Below are the band gap and ionisation energy of 10 films that contain lithium. All values were calculated with HSE06@PBE in GPAW 26.7.0. The calculations used crystal structures that had been relaxed beforehand with LDA.

| crystal | crystal structure | film | band gap (eV) | ionisation energy (eV) |
|---|---|---|---|---|
| Li2HfO3(100) | C2/m | 9.3 Å | 6.13 | 7.19 |
| LiNb2HO6(0001) | – | 9 Å, H at the surface | 5.28 | 9.05 |
| LiSi2N3(110) | Cmc2_1 | 9.1 Å | 5.00 | 6.42 |
| Li2LuCl5(100) | I4/m | 12.1 Å | 4.99 | 8.29 |
| KLiNb2O6(0001) | – | 9 Å, K at the surface | 4.08 | 4.51 |
| Li2ZrMoO6(11-20) | R-3 | 7.6 Å | 3.86 | 7.90 |
| LiAgS(100) | Cmcm | 6.8 Å | 3.03 | 5.68 |
| RbLiO(11-20) | P6_3/mmc | 6.8 Å | 2.25 | 3.16 |
| LiBSe2(11-20) | P3m1 | 8.8 Å | 2.18 | 4.95 |
| Li3Sb(11-20) | P6_3/mmc | 6.8 Å | 1.38 | 4.52 |

As a tendency, the band gap increases with the ionisation energy, so crystals with a higher ionisation energy mostly show a larger band gap. An exception is Li2LuCl5(100), whose ionisation energy of 8.29 eV is higher than that of Li2HfO3(100) (7.19 eV), while its band gap, 4.99 eV, is smaller than that of Li2HfO3(100), 6.13 eV.